**Computed data for point defects in crystals that contain phosphorus: maximum shift of a host atom and maximum gap near the Fermi level**

For 6 point defects in crystals that contain phosphorus, the table gives the maximum shift of a host atom and maximum gap near the Fermi level as calculated with r2SCAN in GPAW 26.7.0.

| crystal | crystal structure | defect | max. shift of a host atom (Å) | max. gap near the Fermi level (eV) |
|---|---|---|---|---|
| Al3As2P | I-4m2 | Li interstitial, cell of 31 atoms | 0.1 | 1.745 |
| Al3AsP2 | Imm2 | P interstitial, cell of 31 atoms | 1.0 | 1.032 |
| B2PN | P-4m2 | P vacancy, cell of 31 atoms | 0.4 | 0.918 |
| AlP | wurtzite | P-on-Al antisite, cell of 36 atoms | 0.1 | 0.782 |
| NaCdP | P6_3mc | P interstitial, cell of 25 atoms | 0.4 | 0.345 |
| B3AsP2 | Pmm2 | As-on-B antisite (site 3 of 4), cell of 24 atoms | 0.4 | 0.245 |

The data show no clear connection between the maximum shift of a host atom and the maximum gap near the Fermi level. The 3 crystals that contain aluminium have a mean maximum gap near the Fermi level of 1.186 eV, the others one of 0.503 eV.